The table lists gap between filled and empty levels, distance to the site's neighbours, maximum atomic spin moment and change in volume per atom for 8 point defects in crystals that contain oxygen, calculated with r2SCANh in the unnamed code.

| crystal | crystal structure | defect | gap between filled and empty levels (eV) | mean distance to neighbours (Å) | max. spin moment of an atom (μB) | change in volume (%) |
|---|---|---|---|---|---|---|
| GeNi2O4 | spinel | Br-doped, cell of 28 atoms | 0.79 | 2.371 | 1.7 | 5.65 |
| Ca2SnO4 | Pbam | As-doped, cell of 28 atoms | 1.23 | 2.649 | 0.5 | 6.42 |
| CrIn2TeO8 | Cmmm | N-doped, cell of 24 atoms | 1.65 | 1.650 | 1.9 | 0.65 |
| HfO2 | P2_1/c | As-doped, cell of 24 atoms | 1.78 | 2.553 | 0.4 | 3.10 |
| SiO2 | I-42d | 12.5% Fe | 1.87 | 1.756 | 3.2 | 0.54 |
| LiLa2FeO6 | R-3 | Ru-doped, cell of 40 atoms | 2.01 | 1.927 | 2.6 | 1.99 |
| Si2N2O | Cmc2_1 | Mo-doped, cell of 60 atoms | 2.91 | 1.935 | 1.1 | 1.51 |
| Mg2VO3 | Immm | S-doped, cell of 36 atoms | 3.09 | 2.302 | 2.4 | 4.51 |

The change in volume per atom and the distance to the site's neighbours largely follow each other: a larger change in volume per atom usually comes with a larger distance to the site's neighbours. The trend does not hold for Br-doped GeNi2O4 and As-doped HfO2. With 5.65 % against 3.10 %, the change in volume per atom of Br-doped GeNi2O4 is larger, while its distance to the site's neighbours, 2.371 Å against 2.553 Å, is smaller. Of the crystals listed, As-doped Ca2SnO4 has the largest distance to the site's neighbours (2.649 Å) and N-doped CrIn2TeO8 the smallest distance to the site's neighbours (1.650 Å).